## Minimum direct gaps for a set of crystals that contain zinc

Listed below are the minimum direct gaps of 15 crystals that contain zinc, as calculated with PBEsol+U in Quantum ESPRESSO. All structures were first relaxed with r2SCAN, and these relaxed structures were used here. The mean atomic mass is not a result of the calculations. It follows directly from the chemical formula.

| crystal | structure | mean atomic mass (u) | minimum direct gap (eV) |
|---|---|---|---|
| Zn3CdO4 | P-4m2 | 46.6 | 0.43 |
| MgZnSe2 | R-3m | 61.9 | 0.64 |
| MgZnCdO3 | Cm | 41.7 | 0.84 |
| MgZn2Te3 | P3m1 | 89.6 | 1.30 |
| Zn5Se2S3 | R3m | 58.1 | 1.45 |
| Zn5SeS4 | I-4m2 | 53.4 | 1.92 |
| ZnGeO3 | R3c | 37.2 | 1.96 |
| ZnGeO3 | Pnma | 37.2 | 2.18 |
| VZnAsO6 | Cm | 31.9 | 2.40 |
| ZnGeO3 | R-3 | 37.2 | 2.79 |
| ZnWO4 | P2/c | 52.2 | 2.97 |
| TiZnO3 | R-3 | 32.2 | 3.61 |
| Cs3ZnBr5 | I4/mcm | 96.0 | 3.66 |
| ZrZnO3 | R-3 | 40.9 | 4.12 |
| HfZnO3 | R-3 | 58.4 | 4.31 |

Between mean atomic mass and minimum direct gap there is no evident trend across the listed crystals.